For 6 crystals of space group R-3m I give here the mean nearest-neighbour distance, lattice parameter c and band gap. The values come from my own calculations with B1WC, run in VASP. The mean atomic mass in the table is not a result of the calculations. It follows directly from the formula.

| crystal | mean nearest-neighbour distance (Å) | c (Å) | mean atomic mass (u) | band gap (eV) |
|---|---|---|---|---|
| AlAgO2 | 1.95 | 18.192 | 42 | 2.88 |
| Sn2SeS3 | 2.58 | 17.793 | 69 | 1.63 |
| Sn2TeS3 | 2.62 | 17.722 | 77 | 0.79 |
| MgZrN2 | 2.22 | 15.273 | 36 | 2.15 |
| MgHfN2 | 2.20 | 15.229 | 58 | 2.29 |
| MgTiN2 | 2.09 | 14.847 | 25 | 1.39 |

I see a general tendency for the mean nearest-neighbour distance to be smaller in crystals whose band gap is larger. The mean nearest-neighbour distance of MgZrN2 is larger than that of MgTiN2 (2.22 Å against 2.09 Å), even though MgZrN2 has the larger band gap (2.15 eV against 1.39 eV). The largest band gap in the table belongs to AlAgO2 (2.88 eV), the smallest to Sn2TeS3 (0.79 eV). In the series MgTiN2 1.39 eV, MgZrN2 2.15 eV, MgHfN2 2.29 eV a single element is replaced by the next one down its group each time, and each replacement raises the band gap.